# Table of calculated Young's modulus, elastic constant C13 and bulk modulus: crystals that contain molybdenum

The following table gives the Young's modulus, elastic constant C13 and bulk modulus of 12 crystals that contain molybdenum, as calculated in UPET with PET-OMat-S. No calculation was needed for the mean atomic mass, since it follows from the formula.

| crystal | Young's modulus (GPa) | C13 (GPa) | mean atomic mass (u) | bulk modulus (GPa) |
|---|---|---|---|---|
| NbMoGe4 (P4/mmm) | 252.93 | 64.97 | 79.9 | 139 |
| Li2IrMoO6 (R-3) | 225.94 | 114.73 | 39.8 | 154 |
| Ni6MoSi6 (P6/mmm) | 262.49 | 115.16 | 47.4 | 194 |
| CrMoC2 (P4/mmm) | 326.33 | 117.73 | 43.0 | 247 |
| Pd2RuMo3Si3 (P3m1) | 77.88 | 131.55 | 76.2 | 169 |
| TiMoCS (P-6m2) | 262.66 | 135.70 | 47.0 | 193 |
| Ti3Nb2MoN6 (P4/mmm) | 196.47 | 139.93 | 42.5 | 277 |
| NbMoSiC (P3m1) | 249.20 | 164.16 | 57.2 | 218 |
| Cr2Mo2CN3 (P3m1) | 505.99 | 185.06 | 43.7 | 313 |
| Ni3PtMo4 (P4/mmm) | 252.27 | 188.06 | 94.4 | 227 |
| NbAl2Mo3N6 (P3m1) | 418.63 | 191.44 | 43.2 | 293 |
| CrWMoC2 (R3m) | 214.42 | 219.61 | 71.2 | 275 |

At the upper end of the elastic constant C13 values is CrWMoC2, with 219.61 GPa. At the lower end is NbMoGe4, with 64.97 GPa. The elastic constant C13 and the bulk modulus mostly move in the same direction. A crystal with a higher elastic constant C13 usually also has a higher bulk modulus. Comparing Ni3PtMo4 with Ti3Nb2MoN6 shows an exception. The elastic constant C13 of Ni3PtMo4 is higher (188.06 GPa against 139.93 GPa), while its bulk modulus is lower (227 GPa against 277 GPa). Cr2Mo2CN3 and Ni3PtMo4 have nearly the same elastic constant C13 (185.06 GPa and 188.06 GPa), yet their values of bulk modulus differ clearly: 313 GPa and 227 GPa.